# Results for crystals that contain thulium: volume per atom and formation energy

For 8 crystals that contain thulium, I calculated the volume per atom and formation energy with PBE, using VASP. The values are collected below. Unlike the other columns, the mean atomic mass is taken from the formula rather than from any calculation.

\begin{tabular}{lrrrr}
\hline
crystal & structure & mean atomic mass (u) & volume per atom (Å³) & formation energy (eV/atom) \\
\hline
Tm2Ni3Si4 & Cmce & 70 & 14.7 & -0.734 \\
TmNi9Si2 & I4\_1/amd & 63 & 12.1 & -0.485 \\
TmCrBiSb2 & Pbcm & 135 & 24.5 & -0.289 \\
La5Tm2CdNi2 & P4/mbm & 126 & 29.2 & -0.214 \\
Tb2TmCrNi2 & Pnma & 109 & 21.1 & -0.180 \\
TmMnCu5 & Pnma & 77 & 14.7 & -0.095 \\
TmMn6InSn5 & P-6m2 & 93 & 17.8 & -0.093 \\
TmFeRhPb4 & Pnma & 165 & 24.3 & -0.025 \\
\hline
\end{tabular}

TmNi9Si2 shows the smallest volume per atom (12.1 Å³), and La5Tm2CdNi2 the largest (29.2 Å³). The mean atomic mass and the volume per atom broadly rise together. Crystals with a higher mean atomic mass mostly also have a larger volume per atom. One departure from the trend: TmFeRhPb4 has a higher mean atomic mass than La5Tm2CdNi2 (165 u versus 126 u), while its volume per atom is smaller (24.3 Å³ versus 29.2 Å³).